All values in the table are calculated results: the electron affinity, ionisation energy and minimum direct gap of 7 films that contain gallium, obtained with revPBE+D3(BJ) in GPAW. Before these calculations, the crystal structures had been relaxed with PBE.

```json
[
  {"crystal": "Ga2AsN(11-20)", "crystal structure": "R3m", "film": "7.3 Å", "electron affinity (eV)": 4.312, "ionisation energy (eV)": 4.831, "minimum direct gap (eV)": 0.602},
  {"crystal": "AlGa5P6(010)", "crystal structure": "Cm", "film": "11.7 Å", "electron affinity (eV)": 4.127, "ionisation energy (eV)": 5.378, "minimum direct gap (eV)": 1.771},
  {"crystal": "GaAlP2(11-20)", "crystal structure": "P3m1", "film": "5.8 Å", "electron affinity (eV)": 4.440, "ionisation energy (eV)": 5.668, "minimum direct gap (eV)": 1.502},
  {"crystal": "Ga3AlN4(11-20)", "crystal structure": "P3m1", "film": "8.0 Å", "electron affinity (eV)": 3.736, "ionisation energy (eV)": 5.609, "minimum direct gap (eV)": 1.873},
  {"crystal": "GaCuPCl(11-20)", "crystal structure": "R3m", "film": "3.9 Å", "electron affinity (eV)": 2.958, "ionisation energy (eV)": 5.271, "minimum direct gap (eV)": 2.341},
  {"crystal": "GaInAsP(11-20)", "crystal structure": "R3m", "film": "8.3 Å", "electron affinity (eV)": 3.787, "ionisation energy (eV)": 5.069, "minimum direct gap (eV)": 1.282},
  {"crystal": "GaN(10-10)", "crystal structure": "wurtzite", "film": "8.4 Å", "electron affinity (eV)": 3.949, "ionisation energy (eV)": 5.528, "minimum direct gap (eV)": 1.671}
]
```

Looking at the minimum direct gap, the two ends are GaCuPCl(11-20) (2.341 eV) and Ga2AsN(11-20) (0.602 eV). When we compare the minimum direct gap with the electron affinity, we see that a larger minimum direct gap usually comes with a smaller electron affinity. One case that goes against this is AlGa5P6(010) compared with GaInAsP(11-20). With a minimum direct gap of 1.771 eV against 1.282 eV, AlGa5P6(010) has the larger minimum direct gap, but its electron affinity of 4.127 eV is larger than the 3.787 eV of GaInAsP(11-20).